Formation energy, elastic constant C11, lattice parameter c and bulk modulus for crystals of space group R3m that contain bromine

Below are the formation energy, elastic constant C11, lattice parameter c and bulk modulus of 8 crystals of space group R3m that contain bromine, as calculated using LDA in SIESTA.

```
crystal    formation energy (eV/atom)  C11 (GPa)   c (Å)  bulk modulus (GPa)
Zn2BiBr                        -0.032       58.0  19.972                36.3
Zn2SbBr                        -0.151       68.8  19.953                40.8
Zn2AsBr                        -0.317       88.6  19.769                43.5
Zn2PBr                         -0.386      107.0  19.773                46.4
Mg2AsBr                        -0.840       61.7  20.106                30.2
Mg2PBr                         -0.845       68.8  20.254                33.4
Zr2BrN2Cl                      -2.293      189.1  27.890                59.9
Hf2BrN2Cl                      -2.351      198.1  27.716                62.7
```

At the top of the range for elastic constant C11 is Hf2BrN2Cl, with 198.1 GPa. At the bottom is Zn2BiBr, with 58.0 GPa. On the whole, crystals with a higher bulk modulus also have a higher elastic constant C11. Zn2BiBr and Mg2AsBr are an exception: the bulk modulus of Zn2BiBr is higher (36.3 GPa against 30.2 GPa), but its elastic constant C11 of 58.0 GPa is lower than that of Mg2AsBr (61.7 GPa). The elastic constant C11 decreases steadily down the group: Zn2PBr 107.0 GPa, Zn2AsBr 88.6 GPa, Zn2SbBr 68.8 GPa, Zn2BiBr 58.0 GPa.